Calculated values of static permittivity, lattice parameter b, density and lattice parameter c for a set of crystals of space group P-1

Each row below is one of 7 crystals of space group P-1, with its static permittivity, lattice parameter b, density and lattice parameter c as calculated by the unnamed code using PBEsol.

| crystal | static relative permittivity | b (Å) | density (g/cm³) | c (Å) |
|---|---|---|---|---|
| NbBiO4 | 50 | 7.638 | 7.511 | 7.8513 |
| NbAsO4 | 22 | 7.555 | 4.777 | 8.0816 |
| NbAlO4 | 17 | 7.488 | 4.218 | 7.8870 |
| NaLi3PbO4 | 15 | 6.264 | 5.241 | 6.3720 |
| Na3Y3Se2S4 | 14 | 6.904 | 3.736 | 7.0771 |
| CsKTl2O2 | 11 | 7.359 | 6.599 | 7.3599 |
| KLi3PbO4 | 10 | 5.929 | 4.969 | 6.9397 |

On the whole, lattice parameter b and static permittivity rise together here: a larger lattice parameter b usually comes with a higher static permittivity. One exception is CsKTl2O2. Its lattice parameter b is larger than that of NaLi3PbO4 (7.359 Å against 6.264 Å), yet its static permittivity is lower (11 against 15). Grouping the rows helps here: the crystals that contain niobium, 3 in all, have a mean static permittivity of 30, and the others have a mean of 12. Among the crystals in the table, NbBiO4 has the highest static permittivity at 50, and KLi3PbO4 has the lowest at 10.